## Log entry, point defects in crystals that contain sulfur: maximum gap near the Fermi level, change in volume per atom and distance to the site's neighbours

Below are calculated maximum gap near the Fermi level, change in volume per atom and distance to the site's neighbours for 15 point defects in crystals that contain sulfur. The method throughout is r2SCAN, and the code is the unnamed code.

```
crystal    crystal structure                      defect  max. gap near the Fermi level (eV)  change in volume (%)  mean distance to neighbours (Å)
Cd5Se4S                 Imm2                      25% Br                                 0.8                 5.846                           2.8969
KY2CuS4                 Cmcm  Pb-doped, cell of 32 atoms                                 1.1                 4.315                           2.6707
Na3SbSeS3                R3m  Mo-doped, cell of 32 atoms                                 1.4                -1.107                           2.2777
Cu2SnS3                   Cc                     16.7% P                                 0.4                -0.408                           2.3618
AlAgHg2S4              I-42m  In-doped, cell of 32 atoms                                 0.8                 0.970                           2.5129
Cd6Se5S                   R3                    4.17% Ag                                 1.0                -0.375                           2.6140
Zn2CdHgS4               P3m1  Sb-doped, cell of 32 atoms                                 0.8                 3.414                           2.7111
CdCu2SnS4              I-42m   N-doped, cell of 32 atoms                                 0.3                -2.697                           2.0348
CuInS2                 I-42d  Cr-doped, cell of 40 atoms                                 0.3                 1.141                           2.4360
CsCrS2                  R-3m  Br-doped, cell of 28 atoms                                 1.3                 2.565                           2.7619
Y4Te4SeS                Imm2   I-doped, cell of 30 atoms                                 1.2                 0.151                           3.3111
InS                     Pnnm  Ga-doped, cell of 32 atoms                                 1.9                -0.690                           2.4446
MgZnCd2S4               P3m1  Mn-doped, cell of 32 atoms                                 1.9                 0.641                           2.4593
NaCrS2                  R-3m   I-doped, cell of 28 atoms                                 1.4                 4.021                           2.8239
Sc2S3                   Fddd  Br-doped, cell of 40 atoms                                 1.4                 0.217                           2.8064
```

If you sort by distance to the site's neighbours, you will see the change in volume per atom climb along with it for most of the crystals, though not for every one. An exception to watch for is I-doped Y4Te4SeS. Its distance to the site's neighbours of 3.3111 Å is above the 2.6707 Å of Pb-doped KY2CuS4, and still its change in volume per atom (0.151 %) is smaller than that of Pb-doped KY2CuS4 (4.315 %).

Of all the entries, Cd5Se4S with 25% Br has the largest change in volume per atom, at 5.846 %, and N-doped CdCu2SnS4 has the smallest, at -2.697 %. For I-doped NaCrS2 the distance to the site's neighbours is 2.8239 Å and the change in volume per atom is 4.021 %. For Br-doped Sc2S3 the distance to the site's neighbours is almost the same, 2.8064 Å, but the change in volume per atom is 0.217 %.